# Crystals that contain silicon: maximum zone-centre phonon frequency without LO shift and longitudinal speed of sound

Each of the 11 crystals that contain silicon in the table has its maximum zone-centre phonon frequency without LO shift and longitudinal speed of sound listed, as calculated with PBE in VASP.

```
crystal	structure	max. phonon at Γ, no LO shift (cm⁻¹)	longitudinal speed of sound (km/s)
PtRuSiGe	P2_1	333.23	4.784
SiGe	NiAs type	253.38	4.849
Ni2SiGe	Pmm2	347.68	5.301
Si5Sn3	Pm	444.78	5.346
Zn4SiSnO8	F-43m	721.96	6.049
WSi2	P6_222	408.41	6.541
TiTa2Si6	C222	405.64	6.942
ScInSi2O7	C2	1107.22	7.697
Si3C	P-4m2	611.51	9.228
Si4SnC5	I-4m2	860.86	9.729
MgSiO3	R3c	808.55	10.138
```

Crystals with a higher longitudinal speed of sound mostly have a higher maximum zone-centre phonon frequency without LO shift as well. The tendency does not hold for TiTa2Si6 and Si5Sn3. The longitudinal speed of sound of TiTa2Si6 is higher, at 6.942 km/s against 5.346 km/s, but its maximum zone-centre phonon frequency without LO shift is lower: 405.64 cm⁻¹ against 444.78 cm⁻¹. The longitudinal speed of sound ranges from 4.784 km/s for PtRuSiGe up to 10.138 km/s for MgSiO3. A mean longitudinal speed of sound of 4.978 km/s holds for the 3 crystals that contain germanium, compared with 7.709 km/s for the others.